### Fermi velocities of crystals of space group R-3m

The Fermi velocities of 6 crystals of space group R-3m follow. They were calculated with FLEUR MaX-R8.1, using WC+SOC. A relaxation with PBEsol preceded these calculations. Unlike the other columns, the mean atomic mass follows from the formula.

\begin{tabular}{lrr}
\hline
crystal & mean Fermi velocity (×10⁵ m/s) & mean atomic mass (u) \\
\hline
TiTaC2 & 6.7 & 63.2 \\
In2AsP & 6.9 & 83.9 \\
ZrTaC2 & 7.2 & 74.0 \\
P & 6.5 & 31.0 \\
Ga2SbP & 11.2 & 73.0 \\
TaSiC2 & 6.6 & 58.3 \\
\hline
\end{tabular}

There is a positive tendency. Where the Fermi velocity is higher, the mean atomic mass is mostly higher too. Not every pair fits. For Ga2SbP the Fermi velocity is 11.2 ×10⁵ m/s and the mean atomic mass is 73.0 u. For In2AsP they are 6.9 ×10⁵ m/s and 83.9 u. The mean atomic mass of Ga2SbP is lower, although its Fermi velocity is higher. The highest Fermi velocity belongs to Ga2SbP, at 11.2 ×10⁵ m/s. The lowest Fermi velocity belongs to P, at 6.5 ×10⁵ m/s. P and TaSiC2 have nearly the same Fermi velocity: 6.5 ×10⁵ m/s and 6.6 ×10⁵ m/s. Their mean atomic mass differs clearly: 31.0 u and 58.3 u.